## Calculated transverse speed of sound and mean nearest-neighbour distance for crystals that contain oxygen

Using SevenNet 0.13.0 and SevenNet-l3i5, the transverse speed of sound and mean nearest-neighbour distance were calculated for 13 crystals that contain oxygen. The results are tabulated below.

| crystal | structure | transverse speed of sound (km/s) | mean nearest-neighbour distance (Å) |
|---|---|---|---|
| Mg2Si2GeO8 | C2/m | 4.40 | 1.72 |
| MgSc3ZnAlO8 | R3m | 4.30 | 2.01 |
| Al2Ga2GeO8 | C2/m | 4.25 | 1.86 |
| ScAlGa2O6 | Cm | 3.93 | 1.86 |
| Ba4Zr3HfO12 | Im-3m | 3.74 | 2.29 |
| Ba2ScTiO6 | Fm-3m | 3.60 | 2.19 |
| Mg2TiSn3O10 | Cm | 3.44 | 2.00 |
| Ca4ZrO6 | R-3c | 3.24 | 2.20 |
| Zr3O2 | R-3c | 3.03 | 2.28 |
| RbKTa2O6 | C2/m | 2.15 | 2.09 |
| BaPt4O8 | R-3m | 2.01 | 2.13 |
| K3S2O | P3 | 1.86 | 2.27 |
| Y3BiSe2O4 | Amm2 | 1.71 | 2.45 |

Of all entries, Y3BiSe2O4 shows the largest mean nearest-neighbour distance (2.45 Å). At the other end stands Mg2Si2GeO8, with 1.72 Å. In general, the mean nearest-neighbour distance falls as the transverse speed of sound rises, though not in every case. A case that does not fit is the comparison of Ba4Zr3HfO12 (transverse speed of sound 3.74 km/s, mean nearest-neighbour distance 2.29 Å) with RbKTa2O6 (transverse speed of sound 2.15 km/s, mean nearest-neighbour distance 2.09 Å), where the higher transverse speed of sound is accompanied by a larger mean nearest-neighbour distance.

Whether all of these crystals can actually be made is not shown by such calculations, and some are known only on paper.